For 8 films with (11-20) faces that contain oxygen, the ionisation energy and band gap were calculated with PBE+D3(BJ) using Quantum ESPRESSO, and the results are collected in the table below. Note on method: the structures were relaxed with PBE ahead of, and independently of, the calculations reported here.

```
crystal        crystal structure                    film  ionisation energy (eV)  band gap (eV)
RbClO3(11-20)                R3m                  12.1 Å                     6.3          5.224
LaLuO3(11-20)               P3m1                   7.5 Å                     4.2          2.822
MgZnO2(11-20)               P3m1                   9.9 Å                     5.8          2.072
Al2O3(11-20)                 R-3                   9.7 Å                     7.4          3.703
CsKO(11-20)                    –   8 Å, K at the surface                     1.9          0.438
Cs2O(11-20)                    –  8 Å, Cs at the surface                     2.0          0.591
BaHgO2(11-20)               R-3m                   8.4 Å                     4.2          2.170
CsRbO(11-20)                   –  8 Å, Rb at the surface                     1.8          0.372
```

The ionisation energy ranges from 1.8 eV for CsRbO(11-20) up to 7.4 eV for Al2O3(11-20). The band gap and the ionisation energy broadly rise together: entries whose band gap is larger mostly have an ionisation energy that is higher too. An exception is LaLuO3(11-20) compared with MgZnO2(11-20): although the band gap of LaLuO3(11-20) is larger (2.822 eV against 2.072 eV), its ionisation energy is lower (4.2 eV against 5.8 eV).